This table gives formation energy and mean nearest-neighbour distance for 10 crystals of space group P6/mmm that contain gold. The values are not measured. They were calculated with r2SCAN, using VASP 6.6.1.

| crystal | formation energy (eV/atom) | mean nearest-neighbour distance (Å) |
|---|---|---|
| RbAu5 | -0.2237 | 2.90 |
| KAu5 | -0.2536 | 2.88 |
| RbSrAu10 | -0.3466 | 2.90 |
| LaAu2 | -0.9036 | 2.93 |
| SrAu5 | -0.4875 | 2.90 |
| In2Ni3Au | -0.0493 | 2.59 |
| ThAu2 | -0.7958 | 2.92 |
| BaGaAu4 | -0.4034 | 2.90 |
| NaAu5 | -0.2206 | 2.86 |
| BaAu2 | -0.8279 | 3.03 |

Of all crystals in the table, BaAu2 has the largest mean nearest-neighbour distance and In2Ni3Au the smallest. In general, the mean nearest-neighbour distance is smaller where the formation energy is higher, although there are exceptions.

Compare RbAu5 and KAu5. RbAu5 has the higher formation energy, -0.2237 eV/atom against -0.2536 eV/atom. Its mean nearest-neighbour distance, however, is larger: 2.90 Å against 2.88 Å. Consider the series NaAu5 2.86 Å, KAu5 2.88 Å, RbAu5 2.90 Å. One element is replaced by the next one down the same group, and each time the mean nearest-neighbour distance increases.